## Lattice parameter c and mean nearest-neighbour distance of crystals of the WC type that contain nickel

This table covers 9 crystals of the WC type that contain nickel. For each crystal it gives the lattice parameter c and mean nearest-neighbour distance. The values come from calculations with PBEsol in GPAW 26.7.0.

```
crystal	c (Å)	mean nearest-neighbour distance (Å)
NiPt	4.19	2.61
NiAg	4.37	2.68
NiPd	4.18	2.59
TiNi	4.04	2.57
NbNi	4.26	2.66
NiMo	4.24	2.62
NiCu	4.11	2.47
FeNi	4.07	2.48
AlNi	3.79	2.46
```

Crystals with a larger lattice parameter c mostly have a larger mean nearest-neighbour distance as well. Compare NiCu with TiNi. NiCu has a lattice parameter c of 4.11 Å, TiNi one of 4.04 Å. Still, NiCu has a smaller mean nearest-neighbour distance, with 2.47 Å against 2.57 Å. NiAg has the largest lattice parameter c, with 4.37 Å. AlNi has the smallest, with 3.79 Å.